# Comparison of ionisation energy, surface energy and minimum direct gap across films with (110) faces

Calculations with PBEsol in the unnamed plane-wave code were carried out for 16 films with (110) faces, and the resulting ionisation energy, surface energy and minimum direct gap are tabulated below.

| crystal | crystal structure | film | ionisation energy (eV) | surface energy (J/m²) | minimum direct gap (eV) |
|---|---|---|---|---|---|
| Li4HN(110) | I4_1/a | 3.4 Å | 2.744 | 0.8 | 1.31 |
| YScInN3(110) | I4mm | 4.7 Å | 3.609 | 1.0 | 0.60 |
| SnPb4Se5(110) | I4/mmm | 6.1 Å | 4.162 | 0.2 | 0.91 |
| Pb2SeS(110) | P4mm | 15.3 Å | 4.377 | 0.3 | 0.57 |
| CuI(110) | zinc blende | 8.4 Å | 4.635 | 0.2 | 1.71 |
| HfNF(110) | half-Heusler | 12.7 Å | 5.017 | 1.1 | 3.45 |
| CdTe(110) | zinc blende | 20.6 Å | 5.231 | 0.3 | 1.03 |
| CuCl(110) | zinc blende | 7.5 Å | 5.266 | 0.0 | 1.47 |
| ZnBeTe2(110) | I-42d | 6.2 Å | 5.363 | 0.4 | 1.60 |
| SnPbO3(110) | Cmcm | 12.4 Å | 5.587 | 0.9 | 1.70 |
| AlP(110) | zinc blende | 17.4 Å | 5.722 | 1.0 | 1.46 |
| GaN(110) | zinc blende | 11.1 Å | 5.816 | 1.9 | 1.59 |
| SrCl2(110) | fluorite | 12.2 Å | 6.123 | 0.3 | 4.61 |
| HC2N3(110) | Cmc2_1 | 11.6 Å | 6.600 | 0.4 | 3.35 |
| YPO4(110) | I4_1/amd | 9.7 Å | 7.424 | 0.9 | 4.87 |
| ZnMoO4(110) | P2/c | 3.6 Å | 7.629 | 0.6 | 3.19 |

If the crystals are compared pairwise, the one with the larger minimum direct gap mostly also has the higher ionisation energy. The trend does not hold for HfNF(110) and GaN(110): although HfNF(110) has the larger minimum direct gap of the two (3.45 eV against 1.59 eV), its ionisation energy of 5.017 eV is lower than the 5.816 eV of GaN(110). Averaged over the 3 crystals that contain oxygen, the minimum direct gap comes to 3.25 eV, against 1.82 eV for the crystals that do not.